# Calculated lattice parameters a for crystals of space group I4mm that contain nitrogen

We calculated the lattice parameters a of 6 crystals of space group I4mm that contain nitrogen with PBEsol, using Quantum ESPRESSO 7.5. The results are listed below. The column for mean atomic mass comes from the formula, not from the calculations.

```
crystal     mean atomic mass (u)  a (Å)
Zr4Hf3C2N5                    71  3.224
ScInBiN3                      68  3.360
ScGaInN3                      45  3.186
ZrCr2CN2                      39  3.035
ZrTiVN3                       39  3.050
Ti7C3N4                       31  2.997
```

Compared pair by pair, the crystal whose mean atomic mass is higher usually has the larger lattice parameter a too. Zr4Hf3C2N5 and ScInBiN3 go against this tendency. Zr4Hf3C2N5 has the higher mean atomic mass (71 u against 68 u), yet its lattice parameter a is smaller: 3.224 Å against 3.360 Å. ScInBiN3 has the largest lattice parameter a in the table, 3.360 Å, and Ti7C3N4 has the smallest lattice parameter a, 2.997 Å.